Using UPET 0.3.1 with PET-OMat-S, I calculated the surface energy and mean nearest-neighbour distance of 13 films with (010) faces, as listed below.

| crystal | crystal structure | film | surface energy (J/m²) | mean nearest-neighbour distance (Å) |
|---|---|---|---|---|
| Pd2SiGe(010) | P2_1/m | 3.5 Å | 0.925 | 2.3894 |
| Ba3Cd2Sb4(010) | C2/m | 4.9 Å | 0.433 | 3.0418 |
| Ta3CN2(010) | Ama2 | 9.0 Å | 3.005 | 2.0494 |
| Ge2Sb2Te5(010) | Cm | 6.0 Å | 0.056 | 2.7872 |
| LiTaO3(010) | Cmcm | 7.5 Å | 2.696 | 1.8854 |
| ZrGe2(010) | Cmcm | 14.9 Å | 1.180 | 2.7423 |
| NiRuGe2(010) | Pmn2_1 | 11.2 Å | 1.985 | 2.4310 |
| Ta2W3(010) | Fmmm | 9.1 Å | 2.847 | 2.7365 |
| Ta2NbC3(010) | Immm | 8.9 Å | 1.160 | 2.1609 |
| Sc2AlInN4(010) | C2/m | 7.9 Å | 2.005 | 2.0558 |
| La5As4P(010) | Immm | 12.2 Å | 0.558 | 3.0102 |
| FeCo(010) | P2_1/m | 8.0 Å | 2.342 | 2.3925 |
| SrCaSi(010) | Pnma | 9.8 Å | 0.633 | 2.9973 |

The surface energy ranged from 0.056 J/m² for Ge2Sb2Te5(010) up to 3.005 J/m² for Ta3CN2(010). Crystals with a higher surface energy mostly had a smaller mean nearest-neighbour distance. This did not hold for Ta2W3(010) compared with Ta2NbC3(010). With a higher surface energy of 2.847 J/m² against 1.160 J/m², Ta2W3(010) still had a larger mean nearest-neighbour distance, 2.7365 Å against 2.1609 Å. Averaged over the 4 crystals that contain tantalum, the surface energy was 2.427 J/m². For the others the mean was 1.124 J/m².